I ran rev-vdW-DF2 calculations in Quantum ESPRESSO 7.5 for 6 crystals that contain lead and collected their band gap and density in the table below.

| crystal | band gap (eV) | density (g/cm³) |
|---|---|---|
| CdPbS2 (Cm) | 0.00 | 6.66 |
| CdPbSeS (P-6m2) | 0.00 | 5.38 |
| PbTe3S (Cm) | 0.00 | 6.49 |
| Si2Pb3C3 (P3m1) | 0.00 | 8.32 |
| ZnPbSe2 (P-6m2) | 0.17 | 5.72 |
| PbTiO3 (P4mm) | 1.81 | 7.77 |

Si2Pb3C3 has the highest density in the table, 8.32 g/cm³, and CdPbSeS has the lowest density, 5.38 g/cm³. There is no clear tendency linking band gap and density among these entries. Taking only the 3 crystals that contain sulfur, I get a mean density of 6.18 g/cm³, against 7.27 g/cm³ for all other entries.